Computed work function and density of states near the Fermi level of films with (11-20) faces

For 6 films with (11-20) faces I computed work function and density of states near the Fermi level at the optB86b-vdW level in VASP. The table gives the values. The geometries had been relaxed with r2SCAN before I ran these calculations.

| crystal | crystal structure | film | work function (eV) | DOS within 0.2 eV of the Fermi level (states/eV per atom) |
|---|---|---|---|---|
| MoB2(11-20) | P6/mmm | 6.0 Å | 5.471 | 0.52 |
| ThCu2(11-20) | P6/mmm | 10.8 Å | 3.861 | 0.88 |
| TaNbC(11-20) | P3m1 | 7.8 Å | 3.774 | 0.62 |
| Hf2AlN(11-20) | P6_3/mmc | 7.9 Å | 3.560 | 0.61 |
| Sc3S2(11-20) | R-3m | 7.1 Å | 3.314 | 0.97 |
| Ca2N(11-20) | R-3m | 8.9 Å | 2.564 | 0.35 |

I see no clear relation between the density of states near the Fermi level and the work function in this table. I find the largest work function for MoB2(11-20) (5.471 eV) and the smallest for Ca2N(11-20) (2.564 eV).